### Table of crystals that contain oxygen: mean nearest-neighbour distance, birefringence, longitudinal speed of sound and elastic constant C33

Calculated mean nearest-neighbour distance, birefringence, longitudinal speed of sound and elastic constant C33 are given for 14 crystals that contain oxygen. The calculations were done with PBE in VASP.

```
crystal            mean nearest-neighbour distance (Å)  birefringence, extraordinary less ordinary index  longitudinal speed of sound (km/s)  C33 (GPa)
NaLaSO (P4/nmm)                                  2.568                                             −0.12                               4.592      88.43
Ba2ZrO4 (I4/mmm)                                 2.279                                              0.03                               5.561     181.42
Y2O3 (R-3c)                                      2.244                                             −0.06                               6.612     174.40
LaGaO3 (R-3c)                                    2.087                                             −0.07                               6.112     279.44
SrTi2PbO6 (I4mm)                                 2.028                                             −0.15                               4.538      42.71
ScGa2BiO6 (R3)                                   2.022                                             −0.05                               5.565     184.52
CdMoSnO6 (P312)                                  2.005                                             −0.37                               5.040     107.53
Li2TaSbO6 (R3)                                   1.983                                              0.06                               6.553     280.29
Mg2HfGeO6 (R3)                                   1.979                                              0.04                               6.543     253.84
ScAlO3 (R-3)                                     1.928                                             −0.06                               9.185     317.66
AlAsO3 (R3m)                                     1.853                                             −0.06                               6.064     165.27
Hf2SiSnO8 (I-4m2)                                1.852                                              0.13                               6.225     414.91
LaTaSi2O8 (I-4m2)                                1.755                                              0.08                               6.824     429.14
HfSiO4 (I4_1/amd)                                1.720                                              0.06                               7.261     464.78
```

Of all entries, the elastic constant C33 of HfSiO4 is highest (464.78 GPa). That of SrTi2PbO6 is lowest (42.71 GPa). A tendency is seen between longitudinal speed of sound and elastic constant C33. Where the longitudinal speed of sound is higher, the elastic constant C33 is mostly higher too.

One exception is Y2O3 compared with LaGaO3: Y2O3 has the higher longitudinal speed of sound of the two (6.612 km/s against 6.112 km/s), yet its elastic constant C33 is lower (174.40 GPa against 279.44 GPa). The crystals that contain silicon number 3. A mean elastic constant C33 of 436.28 GPa is found for them, against 188.68 GPa for the rest.